# Calculated maximum gap near the Fermi level and defect formation energy for point defects in crystals that contain selenium

For each of 9 point defects in crystals that contain selenium, the maximum gap near the Fermi level and defect formation energy were calculated with PBEsol in Quantum ESPRESSO and entered in the table below.

```
crystal	crystal structure	defect	max. gap near the Fermi level (eV)	defect formation energy (eV)
Cd3TeSeS	P3m1	Se vacancy, −1.5% biaxial strain in the (0001) plane, cell of 23 atoms	0.3	2.654
Ge2Sb2Se5	–	Sb-on-Ge antisite, sheet, cell of 36 atoms	0.5	0.532
TiHg4GeSe8	C2	Hg vacancy (site 2 of 3), cell of 27 atoms	0.6	1.508
Cd5Te4Se	R3m	Cd vacancy (site 3 of 5), cell of 29 atoms	0.7	2.715
Mg5ZnCdSe7	Imm2	Se vacancy (site 2 of 7), cell of 27 atoms	0.8	2.623
ZnIn2Se4	I-4	Zn-on-In antisite (site 1 of 2), cell of 35 atoms	0.9	0.865
Mg2Zn2SeS3	P3m1	Se-on-S antisite (next to 3 Mg and 1 Zn), cell of 32 atoms	1.9	0.531
RbLiSe	P4/nmm	H interstitial, cell of 25 atoms	1.9	1.991
Rb4TiSe4	P-43m	Rb vacancy, cell of 35 atoms	2.1	2.910
```

No clear relation between the maximum gap near the Fermi level and the defect formation energy appears in this table. The 3 crystals that contain cadmium have a mean maximum gap near the Fermi level of 0.6 eV, the remainder one of 1.3 eV. Each defect is neutral, and its energy is referred to the pure elements as the source or sink of atoms.